For 8 crystals of space group Fm-3m that contain oxygen, we calculated band gap and lattice parameter a with LDA, using SIESTA 5.4.2. The results are given in the following table. Unlike the other columns, the mean atomic mass is taken from the formula and not from the calculations.

| crystal | band gap (eV) | mean atomic mass (u) | a (Å) |
|---|---|---|---|
| SrIrPb2O6 | 0.0 | 79.02 | 8.35 |
| Ba2ZrTaO6 | 0.0 | 64.28 | 8.19 |
| Ba2ZrMoO6 | 0.0 | 55.78 | 8.13 |
| Sr2InPO6 | 1.5 | 41.70 | 7.65 |
| Rb2NbSbO6 | 1.7 | 48.16 | 8.02 |
| Ca2TiSiO6 | 2.5 | 25.21 | 7.34 |
| TiSnPb2O6 | 2.6 | 67.70 | 7.95 |
| Sr2ZnWO6 | 2.8 | 52.05 | 7.86 |

There is a general tendency for the band gap to be smaller in crystals whose lattice parameter a is larger. Not every pair follows the rule. For TiSnPb2O6 the lattice parameter a is 7.95 Å and for Sr2InPO6 it is 7.65 Å, yet the band gap of TiSnPb2O6 (2.6 eV) is larger than that of Sr2InPO6 (1.5 eV).